Crystals that contain tantalum compared by band gaps

For 7 crystals that contain tantalum, the band gaps listed here come from calculations with WC, carried out in SIESTA 5.4.2. The crystal structures used here had previously been brought to equilibrium with HSE06. The mean atomic mass does not come from the calculations at all but simply from the composition in the formula.

```
crystal            band gap (eV)  mean atomic mass (u)
Ta2O5 (C2/m)               3.151                 63.13
NaLiTa2O6 (R3)             3.345                 48.78
ScZrTaO6 (P4_2nm)          3.193                 45.90
NaTaO3 (R3c)               2.719                 50.39
LiTaO3 (R3c)               3.735                 47.18
TaNO (P2_1/c)              1.864                 70.32
Ba2TaBiO6 (C2/m)           2.460                 76.06
```

There is a general trend linking the two properties. Crystals whose band gap is larger mostly have a mean atomic mass that is lower. Not every crystal follows suit. Although Ta2O5 exceeds NaTaO3 in band gap, with 3.151 eV against 2.719 eV, its mean atomic mass of 63.13 u is higher than that of NaTaO3, which is 50.39 u. A near tie in band gap (3.151 eV for Ta2O5, 3.193 eV for ScZrTaO6) does not carry over to the mean atomic mass, which is 63.13 u for Ta2O5 and 45.90 u for ScZrTaO6. As a rule, WC yields band gaps somewhat smaller than those obtained by measurement.